Crystals of space group P6_3mc: computed elastic constant C11, Debye temperature, minimum optical phonon frequency and elastic constant C44

For 16 crystals of space group P6_3mc we compute the elastic constant C11, Debye temperature, minimum optical phonon frequency and elastic constant C44 with MACE-MPA-0 in MACE. The table gives the values.

| crystal | C11 (GPa) | elastic Debye temperature (K) | min. optical phonon at Γ (cm⁻¹) | C44 (GPa) |
|---|---|---|---|---|
| La7Co3 | 63.69 | 162.29 | 12 | 14 |
| MgHgTe2 | 55.69 | 156.60 | 19 | 11 |
| LuPdGe | 188.29 | 244.03 | 84 | 44 |
| TiAlMoC | 337.43 | 602.86 | 81 | 111 |
| NbCrAlC | 299.25 | 572.33 | 83 | 113 |
| CrAlMoC | 295.54 | 565.57 | 75 | 104 |
| NdAuPb | 131.75 | 191.62 | 53 | 41 |
| SrIn2SbP | 63.58 | 208.33 | 28 | 22 |
| HfSiC2 | 196.16 | 273.78 | 28 | 11 |
| LiZnGe | 102.58 | 244.16 | 59 | 14 |
| NbAlWC | 318.93 | 441.75 | 63 | 120 |
| TaCrAlC | 338.60 | 514.71 | 68 | 126 |
| ZrAlWC | 262.15 | 416.65 | 56 | 98 |
| Li6MgO4 | 117.27 | 608.06 | −162 | 36 |
| TiMoSiC | 331.44 | 566.08 | 79 | 108 |
| BaIn2SbP | 61.42 | 198.28 | 28 | 23 |

Sorting by elastic constant C11, we find that the elastic constant C44 mostly rises along with it. HfSiC2 departs from this tendency. Its elastic constant C11 is higher than that of BaIn2SbP (196.16 GPa against 61.42 GPa), but its elastic constant C44 is lower (11 GPa against 23 GPa). The 6 crystals that contain aluminium have a mean elastic constant C44 of 112 GPa, and the others have one of 32 GPa. The table reports phonon frequencies, and negative values in it denote imaginary frequencies. These indicate that the crystal is not stable in the structure we compute.